The ionisation energy, electron affinity and band gap of 11 films with (001) faces in this table come from PBE calculations in GPAW. Before these calculations, each structure was relaxed with PBEsol.

```
crystal        crystal structure                    film  ionisation energy (eV)  electron affinity (eV)  band gap (eV)
Na2SO4(001)                 Fddd                  15.4 Å                    6.99                   2.064          4.926
KCl(001)               rock salt                   9.4 Å                    6.15                   1.220          4.926
K2MgH2F2(001)             I4/mmm                  19.9 Å                    4.28                   0.772          3.504
HfO2(001)                      –  10 Å, O at the surface                    5.84                   2.492          3.350
SnF2(001)               P4_12_12                  10.2 Å                    5.19                   2.298          2.891
MgGeO3(001)                 C2/c                  10.2 Å                    6.31                   3.643          2.670
TiO2(001)                 P2_1/c                  12.3 Å                    7.59                   5.027          2.566
RbAuTe(001)                 Pmma                  14.4 Å                    3.58                   1.891          1.690
Si(001)                  diamond        20.4 Å, H-capped                    4.75                   3.868          0.884
PbSe(001)              rock salt                  15.3 Å                    4.34                   3.739          0.605
GaN(001)               rock salt                   8.4 Å                    4.67                   4.254          0.413
```

The band gap and the electron affinity tend to move in opposite directions: a larger band gap mostly comes with a smaller electron affinity. HfO2(001) does not fit this trend. Its band gap is larger than that of RbAuTe(001) (3.350 eV against 1.690 eV), yet its electron affinity is larger (2.492 eV against 1.891 eV). TiO2(001) is also an exception. Its band gap is larger than that of PbSe(001) (2.566 eV against 0.605 eV), yet its electron affinity is larger (5.027 eV against 3.739 eV). Of all crystals here, TiO2(001) has the largest electron affinity and K2MgH2F2(001) the smallest.